Lattice parameter c, Young's modulus and volume per atom across a set of crystals of space group P4/mcc

The workflow computed lattice parameter c, Young's modulus and volume per atom for 6 crystals of space group P4/mcc. It used PET-OMat-S as the method and UPET 0.3.1 as the program. The results are collected in the following table.

| crystal | c (Å) | Young's modulus (GPa) | volume per atom (Å³) |
|---|---|---|---|
| Mn4BC | 4.3699 | 267.3 | 8.7 |
| CoW4P | 4.8873 | 265.4 | 14.2 |
| Ti4NiP | 4.8835 | 146.1 | 14.7 |
| TaS4 | 6.1051 | 120.5 | 18.6 |
| TaSe4 | 6.3051 | 75.2 | 22.8 |
| NbTe4 | 6.7604 | 32.3 | 30.0 |

The order by Young's modulus is the exact reverse of the order by volume per atom. The Young's modulus ranges from 32.3 GPa for NbTe4 to 267.3 GPa for Mn4BC.